The density of states near the Fermi level, mean nearest-neighbour distance and formation energy of crystals that contain yttrium from calculation

I ran r2SCAN calculations in the unnamed code for 9 crystals that contain yttrium, and the table gives their density of states near the Fermi level, mean nearest-neighbour distance and formation energy.

| crystal | DOS within 0.2 eV of the Fermi level (states/eV per atom) | mean nearest-neighbour distance (Å) | formation energy (eV/atom) |
|---|---|---|---|
| LiYGe (P6_3mc) | 0.14 | 2.71 | -0.8138 |
| Y2AgAuSb4 (P-4m2) | 0.23 | 2.99 | -0.7252 |
| Y5AuTe4 (I4/m) | 0.33 | 2.96 | -1.4697 |
| YSi2 (R-3m) | 0.42 | 2.60 | -0.6021 |
| YCdGe (P6_3/mmc) | 0.46 | 2.83 | -0.5230 |
| YCu2 (Imma) | 0.62 | 2.63 | -0.2579 |
| Y3Zn2Au (P4/mmm) | 0.69 | 3.08 | -0.5876 |
| Y6Al2O (Fm-3m) | 0.86 | 2.59 | -0.8893 |
| YScGe (I4/mmm) | 1.08 | 2.95 | -0.8606 |

At the top of the density of states near the Fermi level range is YScGe with 1.08 states/eV per atom, and at the bottom is LiYGe with 0.14 states/eV per atom. There is no clear trend linking the density of states near the Fermi level to the mean nearest-neighbour distance in these results.